Calculated with LDA in SIESTA 5.4.2, the maximum atomic spin moments of 9 crystals that contain oxygen are listed here. All calculations use structures relaxed with PBE. The mean atomic masses are fixed by the formulas and were not calculated.

| crystal | max. spin moment of an atom (μB) | mean atomic mass (u) |
|---|---|---|
| Sr2TiRuO6 (I4/m) | 1.14 | 42.0 |
| Ca2TiMnO6 (P4/mmm) | 2.50 | 27.9 |
| Sr3Ru2O7 (I4/mmm) | 0.86 | 48.1 |
| SrHfRuPbO6 (Pmmm) | 0.00 | 67.0 |
| SrZrFe2O6 (R32) | 3.60 | 38.7 |
| Cr2PbAs2H2O10 (C2/m) | 2.75 | 36.6 |
| Mn2NiO3 (P-3m1) | 4.24 | 36.1 |
| Zn3CuO4 (P3m1) | 0.00 | 40.5 |
| NbCrS2O2 (Cmmm) | 2.54 | 40.2 |

Broadly, mean atomic mass falls as maximum atomic spin moment rises. An exception is SrZrFe2O6. Its maximum atomic spin moment, 3.60 μB, is larger than that of Ca2TiMnO6, 2.50 μB, but its mean atomic mass, 38.7 u, is higher than the 27.9 u of Ca2TiMnO6. Split by whether they contain ruthenium, the crystals give mean maximum atomic spin moments of 0.67 μB for the 3 that do and 2.60 μB for the others.